For 14 crystals that contain tungsten, densities of states near the Fermi level were computed using WC in Elk 10.4.9, and the results are collected below. All calculations start from structures relaxed with PBEsol. Mean atomic mass follows from the chemical formula alone and is given for comparison.

```
crystal    structure  DOS within 0.2 eV of the Fermi level (states/eV per atom)  mean atomic mass (u)
NbWCN           P3m1                                                       0.25                  75.7
W4Mo            R-3m                                                       0.49                 166.3
Zr2W            Cmmm                                                       1.32                 122.1
TaW             Cmmm                                                       0.70                 182.4
HfTa2WSi4         Pm                                                       0.48                 104.6
WO2           rutile                                                       0.25                  71.9
NbW4            R-3m                                                       0.39                 165.7
W2C        CdI2 type                                                       0.47                 126.6
WMo             R-3m                                                       0.78                 139.9
WSi2          I4/mmm                                                       0.08                  80.0
Hf2W            Cmmm                                                       1.33                 180.3
TiW4            R-3m                                                       0.44                 156.6
WC          wurtzite                                                       0.24                  97.9
NbW        CsCl type                                                       0.56                 138.4
```

The density of states near the Fermi level ranges from 0.08 states/eV per atom for WSi2 to 1.33 states/eV per atom for Hf2W. The mean atomic mass mostly follows the density of states near the Fermi level: the higher the one, the higher the other, with some exceptions. Zr2W and NbW4 go against this: Zr2W has the higher density of states near the Fermi level (1.32 states/eV per atom against 0.39 states/eV per atom), yet its mean atomic mass is lower, 122.1 u against 165.7 u. With densities of states near the Fermi level of 1.32 states/eV per atom and 1.33 states/eV per atom, Zr2W and Hf2W are close, but their mean atomic masses of 122.1 u and 180.3 u are not.